Crystals of space group P2/m that contain selenium: lattice parameter b, bulk modulus, maximum zone-centre phonon frequency without LO shift and minimum optical phonon frequency

We report calculated lattice parameter b, bulk modulus, maximum zone-centre phonon frequency without LO shift and minimum optical phonon frequency for 6 crystals of space group P2/m that contain selenium. Calculations used PET-OMAD-S in UPET.

| crystal | b (Å) | bulk modulus (GPa) | max. phonon at Γ, no LO shift (cm⁻¹) | min. optical phonon at Γ (cm⁻¹) |
|---|---|---|---|---|
| Li2ScTaSe4 | 3.62 | 55.5 | 335.0 | 75 |
| Ge8Se5S3 | 3.87 | 63.9 | 219.6 | -107 |
| Cd8Se5S3 | 3.93 | 73.3 | 214.1 | 30 |
| Ge3TeSe2 | 4.02 | 60.6 | 184.2 | -96 |
| Sn3TeSe2 | 4.29 | 49.8 | 147.1 | -44 |
| Cd6Te5Se | 4.19 | 54.9 | 140.7 | 24 |

- The largest lattice parameter b is found for Sn3TeSe2, the smallest lattice parameter b for Li2ScTaSe4.
- In most cases the lattice parameter b is smaller where the maximum zone-centre phonon frequency without LO shift is higher.
- For Sn3TeSe2 and Cd6Te5Se the trend does not hold: Sn3TeSe2 has the higher maximum zone-centre phonon frequency without LO shift (147.1 cm⁻¹, 140.7 cm⁻¹ for Cd6Te5Se), and its lattice parameter b of 4.29 Å is larger than the 4.19 Å of Cd6Te5Se.
- For the subset of 3 crystals that contain tellurium, the mean lattice parameter b is 4.17 Å. For the remaining crystals it is 3.81 Å.

Convention: imaginary phonon frequencies appear as negative numbers in the table. Any such value signals that the structure is not stable as given.